The following table contains calculated mean nearest-neighbour distance, density and formation energy for 12 crystals that contain niobium. The calculations used PBEsol as implemented in VASP.

\begin{tabular}{lrrr}
\hline
crystal & mean nearest-neighbour distance (Å) & density (g/cm³) & formation energy (eV/atom) \\
\hline
Nb3Sn (Pm-3n) & 2.705 & 9.1 & -0.221 \\
TaNbMo6 (P4/mmm) & 2.630 & 10.9 & 0.235 \\
HfTa4NbSi12 (I222) & 2.573 & 8.5 & -0.602 \\
NbCoRu (Imma) & 2.551 & 10.2 & -0.125 \\
Ti2TaNbAl8Ni4 (Fmm2) & 2.542 & 6.0 & -0.313 \\
Nb3Cr3Ga2 (R32) & 2.486 & 8.4 & -0.072 \\
NbVS4 (Cmmm) & 2.331 & 4.1 & -0.887 \\
Hf3Ti2NbN6 (Amm2) & 2.144 & 10.5 & -1.834 \\
KLaNb2O6 (I-42m) & 2.141 & 6.0 & -2.858 \\
NbSn2SbO6 (Pmm2) & 2.031 & 6.1 & -1.567 \\
NbRuO4 (Cmmm) & 1.997 & 6.5 & -1.923 \\
TiNb2VO8 (C222) & 1.971 & 4.7 & -2.737 \\
\hline
\end{tabular}

Nb3Sn has the largest mean nearest-neighbour distance in the table, 2.705 Å. The smallest value, 1.971 Å, belongs to TiNb2VO8. In general, the formation energy is higher where the mean nearest-neighbour distance is larger. HfTa4NbSi12 and Nb3Cr3Ga2 are one exception. HfTa4NbSi12 has the larger mean nearest-neighbour distance of the two, 2.573 Å compared with 2.486 Å, while its formation energy, −0.602 eV/atom, is lower than that of Nb3Cr3Ga2, −0.072 eV/atom. The tendency is also not followed by KLaNb2O6 relative to NbRuO4: with a larger mean nearest-neighbour distance (2.141 Å as opposed to 1.997 Å), KLaNb2O6 has a lower formation energy (−2.858 eV/atom as opposed to −1.923 eV/atom).